**Calculated formation energy and band gap of crystals that contain aluminium**

We calculated the formation energy and band gap of 14 crystals that contain aluminium with LDA, using GPAW 26.7.0, and collected the results in the table. The formula alone determines the mean atomic mass, so that column is not a result of the calculations.

| crystal | structure | formation energy (eV/atom) | mean atomic mass (u) | band gap (eV) |
|---|---|---|---|---|
| Al3BN4 | P3m1 | -1.406 | 18 | 4.50 |
| LaLuAl2O6 | I-42m | -3.633 | 46 | 3.77 |
| Al3GaB2N6 | P3m1 | -1.145 | 21 | 3.64 |
| Al3InAs4 | P-43m | -0.399 | 62 | 1.37 |
| Al2InSbP2 | I-4m2 | -0.292 | 59 | 0.92 |
| TiAlAu | half-Heusler | -0.511 | 91 | 0.77 |
| Al5CuSe8 | F-43m | -0.799 | 59 | 0.71 |
| Al3In3Sb5P | Cm | -0.151 | 89 | 0.47 |
| Al7Ir | Cmmm | -0.227 | 48 | 0.00 |
| Al2CoCu | Cmmm | -0.306 | 44 | 0.00 |
| TiTaAl6 | Cmmm | -0.383 | 49 | 0.00 |
| TaAl5Si2C4 | P-3m1 | -0.021 | 35 | 0.00 |
| Al4CoOs3 | Im-3m | -0.405 | 92 | 0.00 |
| Al2Ni | P-3m1 | -0.325 | 38 | 0.00 |

Crystals with a higher formation energy mostly have a smaller band gap. Not every pair follows this. For Al2InSbP2 and Al4CoOs3 the formation energy is -0.292 eV/atom and -0.405 eV/atom, and the band gap is 0.92 eV and 0.00 eV, so Al2InSbP2 has the higher formation energy but the larger band gap. Al3In3Sb5P is another exception: its formation energy is higher than that of TiTaAl6 (-0.151 eV/atom against -0.383 eV/atom), yet its band gap is larger (0.47 eV against 0.00 eV).